The table lists transverse speed of sound and volume per atom for 15 crystals of space group C2/m, calculated with PET-OMat-S in UPET 0.3.1.

| crystal | transverse speed of sound (km/s) | volume per atom (Å³) |
|---|---|---|
| ZrTi5N6 | 5.1 | 10.1 |
| HfTi2N3 | 4.1 | 10.4 |
| Na3InCo2O6 | 3.6 | 10.8 |
| Ta3NbC4 | 3.7 | 11.3 |
| Ni2Cu5 | 2.6 | 11.4 |
| HfTa2NbC4 | 3.9 | 11.6 |
| Hf4CN3 | 3.4 | 11.9 |
| Cr2PbAs2H2O10 | 2.9 | 12.0 |
| CoNi2Pt | 2.7 | 12.2 |
| Zr3CN2 | 4.6 | 12.4 |
| Al3Cu3Ru4 | 2.8 | 13.2 |
| Ag3Mo5 | 1.8 | 16.4 |
| Li6ZnGa2 | 1.9 | 17.7 |
| NiCuAg2Au4Sn4 | 1.3 | 19.8 |
| MnSb4 | 2.1 | 26.9 |

The largest volume per atom in the table belongs to MnSb4 (26.9 Å³), the smallest volume per atom to ZrTi5N6 (10.1 Å³). Where the transverse speed of sound is higher, the volume per atom is mostly smaller. The tendency does not hold in every case. Compare Zr3CN2 and Ni2Cu5: the former has the higher transverse speed of sound (4.6 km/s against 2.6 km/s), but its volume per atom is larger (12.4 Å³ against 11.4 Å³).